Below you find the volume per atom, band gap, Young's modulus and heat capacity at 300 K of 8 crystals that contain oxygen. None of these values were measured. They were calculated with PBEsol in Quantum ESPRESSO.

| crystal | volume per atom (Å³) | band gap (eV) | Young's modulus (GPa) | isobaric heat capacity at 300 K (J/(K·mol of atoms)) |
|---|---|---|---|---|
| SrMoO4 (I4_1/a) | 14.332 | 3.71 | 87.6 | 19.4 |
| KScO2 (R-3m) | 13.404 | 3.62 | 168.8 | 21.0 |
| YOF (R-3m) | 12.887 | 4.96 | 175.4 | 21.1 |
| VGaO4 (Cmcm) | 11.494 | 3.11 | 147.5 | 18.2 |
| SiSn3O8 (Immm) | 11.066 | 1.41 | 236.2 | 18.1 |
| HfO2 (P4_2/nmc) | 10.898 | 4.65 | 209.0 | 19.5 |
| RuSiO4 (I4_1md) | 9.082 | 0.00 | 384.9 | 16.4 |
| BeO (P4_2/mnm) | 7.149 | 7.10 | 318.1 | 13.1 |

The volume per atom and the Young's modulus tend to move in opposite directions. Where the volume per atom is larger, the Young's modulus is usually lower. A few crystals may not follow this. Not every crystal follows this trend. Compare KScO2 with VGaO4. KScO2 has the larger volume per atom of the two, 13.404 Å³ against 11.494 Å³. Yet its Young's modulus is higher, 168.8 GPa against 147.5 GPa. The Young's modulus is highest for RuSiO4. Its value is 384.9 GPa. The Young's modulus is lowest for SrMoO4. Its value is 87.6 GPa. Band gaps from PBEsol are usually on the small side. Measurements tend to give larger values.